**Computed work function, surface energy and mean nearest-neighbour distance of films with (110) faces**

The following table holds the work function, surface energy and mean nearest-neighbour distance of 8 films with (110) faces. Each value was obtained from a PBE calculation in GPAW.

```
crystal        crystal structure    film  work function (eV)  surface energy (J/m²)  mean nearest-neighbour distance (Å)
NiPdSiGe(110)               Pmm2   9.4 Å               4.660                  0.636                                 2.39
MnFe2Ni(110)                Pmmm   4.1 Å               4.246                  2.358                                 2.42
AlFe(110)              CsCl type   8.1 Å               4.568                  1.888                                 2.51
MoSiGe(110)                 I4mm  11.6 Å               4.192                  1.907                                 2.58
Mo(110)                      bcc  11.1 Å               4.500                  2.859                                 2.66
Li2AgSn(110)               F-43m   4.7 Å               3.764                  0.628                                 2.74
LiCdAg2(110)             Heusler   7.0 Å               3.961                  0.689                                 2.78
MgIn(110)                 P4/mmm  13.9 Å               3.904                  0.557                                 3.17
```

The work function is largest for NiPdSiGe(110) (4.660 eV). It is smallest for Li2AgSn(110) (3.764 eV). Crystals with a larger work function tend to have a smaller mean nearest-neighbour distance. Compare AlFe(110) with MnFe2Ni(110). The work function is 4.568 eV for AlFe(110) and 4.246 eV for MnFe2Ni(110). The mean nearest-neighbour distance, however, is 2.51 Å for AlFe(110) and 2.42 Å for MnFe2Ni(110), so it is larger for AlFe(110).